For 9 crystals that contain tin, the density, density of states near the Fermi level and mean nearest-neighbour distance given below were calculated with PBEsol using GPAW 26.7.0. The mean atomic mass is determined by the formula and is independent of the calculations.

| crystal | structure | density (g/cm³) | DOS within 0.2 eV of the Fermi level (states/eV per atom) | mean atomic mass (u) | mean nearest-neighbour distance (Å) |
|---|---|---|---|---|---|
| Ca2TaSnO6 | P4/mmm | 6.05 | 0.4 | 47.6 | 2.17 |
| NbFeSn2O6 | P4/mmm | 6.64 | 0.3 | 48.2 | 2.08 |
| SiSn | Pmma | 4.59 | 0.1 | 73.4 | 2.55 |
| Ru3SnC | Pm-3m | 10.88 | 0.3 | 86.8 | 2.19 |
| Zn3Pd3GeSn | Pm | 9.63 | 0.3 | 88.3 | 2.65 |
| Li4Au2SnPb | R3m | 8.91 | 0.2 | 93.5 | 2.78 |
| Cu3Ag3Sn2 | Amm2 | 9.63 | 0.3 | 94.0 | 2.72 |
| Cd2SnTe2Se | P-3m1 | 7.11 | 0.2 | 113.0 | 2.94 |
| Ta3Sn | P6_3/mmc | 14.90 | 1.1 | 165.4 | 2.84 |

Where the mean nearest-neighbour distance is larger, the mean atomic mass is usually higher too. One departure from the trend concerns Ca2TaSnO6 and NbFeSn2O6. The mean nearest-neighbour distance is 2.17 Å for Ca2TaSnO6 and 2.08 Å for NbFeSn2O6, while the mean atomic mass is 47.6 u and 48.2 u respectively, so the mean atomic mass of Ca2TaSnO6 is lower. The mean nearest-neighbour distance is largest for Cd2SnTe2Se, with 2.94 Å, and smallest for NbFeSn2O6, with 2.08 Å.